Calculated densities of states near the Fermi level for 8 crystals of space group P3m1 that contain sulfur are tabulated here. Method: r2SCAN+D3(BJ)-ATM, program: the unnamed code. These calculations use structures previously relaxed with PBE+D3(BJ). The mean atomic mass is not a calculated result. It follows from the formula.

```json
[
  {"crystal": "NbWSe2S2", "DOS within 0.2 eV of the Fermi level (states/eV per atom)": 0.444, "mean atomic mass (u)": 83.1},
  {"crystal": "NbMoSe2S2", "DOS within 0.2 eV of the Fermi level (states/eV per atom)": 0.450, "mean atomic mass (u)": 68.5},
  {"crystal": "VPtSe3S", "DOS within 0.2 eV of the Fermi level (states/eV per atom)": 0.452, "mean atomic mass (u)": 85.8},
  {"crystal": "NbVSe2S2", "DOS within 0.2 eV of the Fermi level (states/eV per atom)": 0.462, "mean atomic mass (u)": 61.0},
  {"crystal": "GaCuSeS", "DOS within 0.2 eV of the Fermi level (states/eV per atom)": 0.497, "mean atomic mass (u)": 61.1},
  {"crystal": "GaAgSeS", "DOS within 0.2 eV of the Fermi level (states/eV per atom)": 0.534, "mean atomic mass (u)": 72.2},
  {"crystal": "NbPtSe2S2", "DOS within 0.2 eV of the Fermi level (states/eV per atom)": 0.601, "mean atomic mass (u)": 85.0},
  {"crystal": "TaNbSe2S2", "DOS within 0.2 eV of the Fermi level (states/eV per atom)": 0.820, "mean atomic mass (u)": 82.7}
]
```

TaNbSe2S2 has the highest density of states near the Fermi level (0.820 states/eV per atom), NbWSe2S2 the lowest (0.444 states/eV per atom). This table shows no consistent relation between the mean atomic mass and the density of states near the Fermi level.